**Density and lattice parameter a for a set of crystals of space group P-3m1 that contain tellurium**

For 7 crystals of space group P-3m1 that contain tellurium, the table gives density and lattice parameter a. The values come from LDA calculations that I run in GPAW 26.7.0. Unlike the other columns, the mean atomic mass follows directly from the formula.

```
crystal   mean atomic mass (u)  density (g/cm³)  a (Å)
GaAuTe2                  130.5              9.2   3.98
HgPb2Te3                 166.3              9.2   4.41
ZnPb2Te3                 143.8              8.4   4.28
WTeS                     114.5              9.3   3.29
Ga4TeSe3                  80.4              5.4   3.80
MoTeS                     85.2              7.0   3.29
CdPb2Te3                 151.6              8.4   4.40
```

The mean atomic mass and the lattice parameter a mostly go together. A higher mean atomic mass usually comes with a larger lattice parameter a. WTeS and Ga4TeSe3 go against this: WTeS has the higher mean atomic mass (114.5 u against 80.4 u), yet its lattice parameter a is smaller, 3.29 Å against 3.80 Å.